Crystals that contain iridium: maximum zone-centre phonon frequency without LO shift, density and formation energy

Below are 7 crystals that contain iridium. For each one the maximum zone-centre phonon frequency without LO shift, density and formation energy were calculated with MACE-MPA-0, using MACE.

| crystal | structure | max. phonon at Γ, no LO shift (cm⁻¹) | density (g/cm³) | formation energy (eV/atom) |
|---|---|---|---|---|
| Ga3In5Ir4 | P-43m | 182.25 | 10.5 | -0.190 |
| ThIr5 | P6/mmm | 183.94 | 18.4 | -0.410 |
| CaIr2 | cubic Laves | 206.11 | 12.9 | -0.459 |
| CoPd2IrGe2 | P4/nmm | 272.17 | 11.2 | -0.277 |
| Ni3IrSiGe3 | Pm | 307.00 | 9.2 | -0.372 |
| LiZn2Ir | Heusler | 342.63 | 9.9 | -0.334 |
| Al4CoIr | P4/mmm | 365.10 | 6.3 | -0.559 |

As a rule, the maximum zone-centre phonon frequency without LO shift is lower in the crystals whose density is higher. The rule is not strict. The trend has exceptions. One is CaIr2. Its density is 12.9 g/cm³, above the 10.5 g/cm³ of Ga3In5Ir4. But its maximum zone-centre phonon frequency without LO shift, 206.11 cm⁻¹, is higher than the 182.25 cm⁻¹ of Ga3In5Ir4. The density ranges from 6.3 g/cm³ for Al4CoIr to 18.4 g/cm³ for ThIr5.